Computed band gap, volume per atom and density for crystals of space group P3m1 that contain selenium

The table lists the band gap, volume per atom and density of 12 crystals of space group P3m1 that contain selenium, as calculated with rSCAN in GPAW. Unlike the other columns, the mean atomic mass follows from the formula alone.

| crystal | band gap (eV) | volume per atom (Å³) | density (g/cm³) | mean atomic mass (u) |
|---|---|---|---|---|
| MgZnSe2 | 2.29 | 24.43 | 4.21 | 62 |
| Zn2SeS | 2.10 | 20.97 | 4.79 | 60 |
| MgZn2Se3 | 2.09 | 23.79 | 4.56 | 65 |
| ZnCdSe2 | 1.20 | 25.59 | 5.45 | 84 |
| CdPbSe2 | 1.19 | 33.63 | 5.89 | 119 |
| Zn3Te2Se | 1.10 | 26.43 | 5.55 | 88 |
| Zn3TeSeS | 0.88 | 23.32 | 5.16 | 72 |
| Mn2SeS | 0.75 | 24.15 | 3.80 | 55 |
| Cd3Te2Se | 0.70 | 32.87 | 5.65 | 112 |
| Cd2TeSe | 0.63 | 31.84 | 5.63 | 108 |
| Hg3TeSeS | 0.00 | 30.41 | 7.65 | 140 |
| Ni2SeS | 0.00 | 16.98 | 5.58 | 57 |

- Of the listed crystals, CdPbSe2 has the largest volume per atom, at 33.63 Å³, and Ni2SeS the smallest, at 16.98 Å³.
- Where the mean atomic mass is higher, the volume per atom is usually larger too.
- One exception is given by Zn2SeS and Mn2SeS, with values of mean atomic mass of 60 u and 55 u and values of volume per atom of 20.97 Å³ and 24.15 Å³. Here the crystal with the higher mean atomic mass, Zn2SeS, has the smaller volume per atom.
- A mean volume per atom of 30.98 Å³ is found for the 4 crystals that contain cadmium. For the others, the mean is 23.81 Å³.